# Minimum direct gaps calculated for crystals that contain nitrogen

The 8 crystals that contain nitrogen in the table below were treated with PW91 in FLEUR, and their calculated minimum direct gaps are listed. Prior to these calculations, all structures were relaxed with PBEsol. Unlike the other columns, the mean atomic mass is obtained from the formula rather than from the calculations.

| crystal | structure | minimum direct gap (eV) | mean atomic mass (u) |
|---|---|---|---|
| Sc2GaN3 | P-3m1 | 2.0 | 33.6 |
| YScAlN3 | I4mm | 0.5 | 33.8 |
| YScInN3 | Imm2 | 1.5 | 48.5 |
| Sc2InN3 | P-3m1 | 2.1 | 41.1 |
| YGa2InN4 | P-42m | 1.4 | 49.9 |
| Sc4AlN5 | C2/m | 1.3 | 27.7 |
| ScInN2 | P3m1 | 1.5 | 46.9 |
| ScInN2 | C2/m | 1.4 | 46.9 |

Sc2InN3 shows the largest minimum direct gap (2.1 eV) and YScAlN3 the smallest (0.5 eV). We find no evident correlation between the mean atomic mass and the minimum direct gap across these crystals. Averaged over the 3 crystals that contain yttrium, the minimum direct gap is 1.1 eV. For the other crystals the mean is 1.7 eV.